**Calculated substitution energy and change in volume per atom of bismuth-doped crystals**

The substitution energy and change in volume per atom of 12 bismuth-doped crystals were calculated with GPAW 26.7.0 at the PBE level and are collected in the table.

| crystal | crystal structure | defect | substitution energy (eV) | change in volume (%) |
|---|---|---|---|---|
| Si4Ge3Sn | R3m | Bi-doped, cell of 32 atoms | 0.94 | 1.37 |
| ZnHgTeSe | Pmm2 | Bi-doped, cell of 32 atoms | 1.44 | 0.34 |
| SiGe | P2/m | Bi-doped, cell of 24 atoms | 1.46 | 3.10 |
| KMgAs | Pmmn | Bi-doped, −3% biaxial strain in the (100) plane, cell of 24 atoms | 2.92 | 3.26 |
| Si5Ge3 | Cm | Bi-doped, cell of 32 atoms | 1.49 | 1.87 |
| Si7Ge | Pm | Bi-doped, cell of 32 atoms | 1.54 | 2.07 |
| ZrTiSi2 | Pmn2_1 | Bi-doped, cell of 32 atoms | 2.89 | 2.80 |
| AlGa2As3 | P3m1 | Bi-doped, cell of 24 atoms | 1.13 | 2.81 |
| Sn2Pb3SeS4 | Cm | Bi-doped, cell of 30 atoms | 0.67 | 0.13 |
| Sb2AsPO10 | C2 | Bi-doped, cell of 28 atoms | 2.13 | 2.72 |
| Ge2SnTe3 | Cm | Bi-doped, cell of 24 atoms | 0.74 | -0.27 |
| Si2Ge5Sn | P3m1 | Bi-doped, cell of 32 atoms | 0.91 | 1.28 |

The highest substitution energy belongs to Bi-doped KMgAs (2.92 eV), the lowest substitution energy to Bi-doped Sn2Pb3SeS4 (0.67 eV). Crystals with a higher substitution energy tend to have a larger change in volume per atom as well.

Not every pair fits. Bi-doped Si5Ge3 has a substitution energy of 1.49 eV and Bi-doped AlGa2As3 one of 1.13 eV, yet the change in volume per atom of Bi-doped Si5Ge3 (1.87 %) is smaller than that of Bi-doped AlGa2As3 (2.81 %). Bi-doped Sb2AsPO10 and Bi-doped SiGe are a further exception: Bi-doped Sb2AsPO10 has the higher substitution energy (2.13 eV against 1.46 eV), yet its change in volume per atom is smaller (2.72 % against 3.10 %). Bi-doped ZnHgTeSe and Bi-doped SiGe are close in substitution energy, 1.44 eV against 1.46 eV, but not in change in volume per atom, 0.34 % against 3.10 %. Only neutral defects are considered, and atoms are exchanged with the pure elements.